## Table of Grüneisen parameter, maximum zone-centre phonon frequency without LO shift and mean nearest-neighbour distance for crystals of three elements

This table gathers calculated Grüneisen parameter, maximum zone-centre phonon frequency without LO shift and mean nearest-neighbour distance for 17 crystals of three elements. The calculations were done in VASP with PBEsol.

```
crystal  structure  Grüneisen parameter at 300 K  max. phonon at Γ, no LO shift (cm⁻¹)  mean nearest-neighbour distance (Å)
AlPO4          I-4                          0.49                                1092.9                                1.568
MgPdF6         R-3                          0.72                                 596.5                                1.923
WSiC2       P6_3mc                          0.72                                 781.4                                1.928
Y3GaN4       P-4m2                          0.61                                 601.6                                2.162
Zn3BeS4      P-43m                          0.82                                 507.0                                2.199
ZnCd3S4      P-43m                          0.56                                 298.2                                2.408
AlIn3P4       P3m1                          0.52                                 422.9                                2.473
WTeS         F-43m                          0.98                                 418.9                                2.515
Al4Sb3P        R3m                          0.52                                 413.8                                2.552
ZrSiS       P4/nmm                          1.51                                 363.4                                2.587
Ni2AgSn    Heusler                          2.45                                 209.8                                2.636
YAlGe       I4_1md                          1.69                                 403.2                                2.638
ScAlCu2    Heusler                          1.81                                 287.2                                2.656
LiAlAu2    Heusler                          2.38                                 380.9                                2.686
Li2AlAg      F-43m                          1.48                                 406.5                                2.696
ZrInNi2    Heusler                          2.08                                 202.3                                2.698
LiPd2Sn    Heusler                          2.06                                 359.6                                2.708
```

Of the crystals in the table, Ni2AgSn has the largest Grüneisen parameter, at 2.45, and AlPO4 has the smallest Grüneisen parameter, at 0.49. As a rule of thumb for this table, the mean nearest-neighbour distance is larger in crystals whose Grüneisen parameter is larger. The tendency does not hold everywhere. Compare MgPdF6 and AlIn3P4: the Grüneisen parameter is 0.72 for MgPdF6 and 0.52 for AlIn3P4, while the mean nearest-neighbour distance is 1.923 Å for MgPdF6 and 2.473 Å for AlIn3P4, so the mean nearest-neighbour distance of MgPdF6 is smaller. The mean Grüneisen parameter is 0.51 for the 3 crystals that contain phosphorus and 1.42 for those that do not.